Using VASP with PBEsol, the density and mean nearest-neighbour distance were calculated for 15 crystals of space group P3m1. The table shows the results.

```
crystal	density (g/cm³)	mean nearest-neighbour distance (Å)
Al3As2N	3.69	2.177
Al2Ga2SbP3	3.80	2.400
Al4In2As3P3	3.90	2.446
TiC	4.51	2.036
GaSb2AsP2	4.54	2.507
Al3Ga3AsN5	4.84	1.962
Ca2Mg4Bi3As	5.26	2.892
In8Sb3As4N	5.75	2.596
SiPbSb2	6.23	2.780
HgPb2S3	6.40	2.672
HgPb5TeSe5	6.99	2.919
Li2CuHgSb2	7.12	2.698
Zr2WMo3N6	9.73	2.180
AuBO2	10.22	1.657
Ta2Nb2CN3	11.83	2.183
```

Comparing the mean nearest-neighbour distance with the density does not reveal any clear pattern here. HgPb5TeSe5 has the largest mean nearest-neighbour distance in the table, 2.919 Å, and AuBO2 the smallest, 1.657 Å. Calculations of this kind do not show whether all of these crystals can be made, and some of them exist only on paper.